The table lists the formation energy and density of 20 crystals of space group P4mm, calculated with rev-vdW-DF2 in VASP.

| crystal | formation energy (eV/atom) | density (g/cm³) |
|---|---|---|
| CrSbO3 | -1.6137 | 6.309 |
| GaInO2 | -1.1539 | 5.518 |
| GeSnSe2 | -0.1752 | 5.604 |
| In2CuAg | 0.0826 | 8.341 |
| ZnSn2O3 | -1.3298 | 5.537 |
| MgCuSe2 | -0.3434 | 4.409 |
| ZnCdSn2O4 | -1.1374 | 5.822 |
| GeSnBr2O2 | -1.0812 | 5.735 |
| ZnPb2O3 | -1.1979 | 8.141 |
| AlInPBr | -0.2712 | 4.049 |
| CuGe2Pb3O6 | -1.0828 | 7.587 |
| Zn3CdS4 | -0.2802 | 4.291 |
| Pb4TeSe3 | -0.5073 | 8.047 |
| TlAuO2 | -0.2526 | 11.635 |
| ZnGe2O3 | -1.1593 | 4.789 |
| GeSnTe2 | 0.0297 | 6.212 |
| Al3NiCuRu | -0.5415 | 6.536 |
| CdSn5O6 | -1.3193 | 6.141 |
| InFePBr | -0.0380 | 5.352 |
| NbCr2MoN2 | -0.5998 | 8.159 |

CrSbO3 marks the lower end of the formation energy values with -1.6137 eV/atom, and In2CuAg the upper end with 0.0826 eV/atom. We find no clear link between the density and the formation energy in this set.

The 10 crystals that contain oxygen have a mean formation energy of -1.1328 eV/atom, the others a mean of -0.2644 eV/atom. With only one element exchanged down its group, the formation energy changes direction along the way: ZnGe2O3 -1.1593 eV/atom, ZnSn2O3 -1.3298 eV/atom, ZnPb2O3 -1.1979 eV/atom. The density hardly separates GeSnTe2 (6.212 g/cm³) from CdSn5O6 (6.141 g/cm³), while the formation energy does: 0.0297 eV/atom against -1.3193 eV/atom.